Computed values for crystals that contain fluorine: density, formation energy and mean nearest-neighbour distance

The table lists the density, formation energy and mean nearest-neighbour distance of 14 crystals that contain fluorine. The values were calculated with PET-MAD-S 1.6 in UPET 0.3.1. The column for mean atomic mass is taken from the formula of each crystal. It is not a calculated result.

| crystal | structure | density (g/cm³) | formation energy (eV/atom) | mean nearest-neighbour distance (Å) | mean atomic mass (u) |
|---|---|---|---|---|---|
| LuTaN2F2 | P-4m2 | 9.8 | -2.49 | 2.0675 | 70.32 |
| YTeF | P4/nmm | 6.3 | -2.85 | 2.7023 | 78.50 |
| KPtF3 | cubic perovskite | 6.0 | -1.79 | 2.3378 | 58.23 |
| CdHF | half-Heusler | 5.9 | -0.93 | 2.2932 | 44.14 |
| Cs2PtF6 | P-3m1 | 5.7 | -2.42 | 2.2154 | 63.88 |
| SrCdPF | P4/nmm | 5.1 | -2.04 | 2.5914 | 62.50 |
| SnF2 | P2_12_12_1 | 4.8 | -2.41 | 2.0919 | 52.24 |
| Rb4TaGaF12 | P-3m1 | 4.5 | -3.27 | 2.0986 | 45.58 |
| KBaF3 | cubic perovskite | 3.8 | -3.23 | 2.5211 | 46.68 |
| RbAlF4 | P4/mbm | 3.8 | -3.67 | 1.9793 | 31.41 |
| CaZnF4 | Cmmm | 3.7 | -3.37 | 2.0604 | 30.24 |
| KNa2BiF6 | Fm-3m | 3.3 | -2.55 | 2.4758 | 40.80 |
| Ca4BrClF6 | Pm | 3.1 | -3.81 | 2.3709 | 32.47 |
| Na3Li2F5 | R-3m | 2.8 | -3.02 | 2.1613 | 17.78 |

The density of LuTaN2F2 is 9.8 g/cm³. This is the highest value in the table. The density of Na3Li2F5 is the lowest, at 2.8 g/cm³. Most crystals with a higher density also show a higher mean atomic mass. The tendency does not hold for CdHF and SnF2. The density of CdHF is higher: 5.9 g/cm³ against 4.8 g/cm³. But its mean atomic mass is lower: 44.14 u against 52.24 u. The atoms of SnF2 are heavier than those of CdHF, yet SnF2 is less dense. The reason is their volume. Each atom of SnF2 takes up 18.02 Å³, against 12.38 Å³ for CdHF. Density is mean atomic mass divided by volume per atom, so the larger volume outweighs the higher mass. An additional exception involves KPtF3 and Cs2PtF6. KPtF3 has a higher density, with 6.0 g/cm³ against 5.7 g/cm³ for Cs2PtF6. Its mean atomic mass of 58.23 u is nevertheless lower than the 63.88 u of Cs2PtF6. Although its atoms are heavier, Cs2PtF6 is less dense than KPtF3. Its atoms take up more room, 18.69 Å³ per atom against 16.10 Å³. Since density is mean atomic mass over volume per atom, this explains the difference.